## Calculated transverse speed of sound, bulk modulus and elastic constant C44 for crystals of space group R-3m

For 13 crystals of space group R-3m we calculated the transverse speed of sound, bulk modulus and elastic constant C44 with PET-MAD-S 1.6, using UPET, and the results are collected in the following table.

```
crystal	transverse speed of sound (km/s)	bulk modulus (GPa)	C44 (GPa)
Ti5SiN8	4.9	235	81.78
YHfC2	3.5	145	115.95
Mo2SiC	3.1	207	123.08
TaNbSi2	2.8	154	122.88
TiSn3S8	2.6	47	26.41
GeSnS2	2.6	56	50.29
ZnCdC2N4	2.6	107	22.90
LiAgCl2	1.9	39	14.92
K4CdAs2	1.6	16	3.16
CdPbTe2	1.5	43	21.24
K4CdSb2	1.4	13	2.14
AuPt	1.3	183	19.78
Hg2SeS	1.3	65	13.43
```

As a rule of thumb for this table, the elastic constant C44 is higher in crystals whose transverse speed of sound is higher. The tendency does not hold everywhere. Compare K4CdAs2 and AuPt: the transverse speed of sound is 1.6 km/s for K4CdAs2 and 1.3 km/s for AuPt, while the elastic constant C44 is 3.16 GPa for K4CdAs2 and 19.78 GPa for AuPt, so the elastic constant C44 of K4CdAs2 is lower. The 3 crystals that contain silicon have a mean transverse speed of sound of 3.6 km/s, the others one of 2.0 km/s.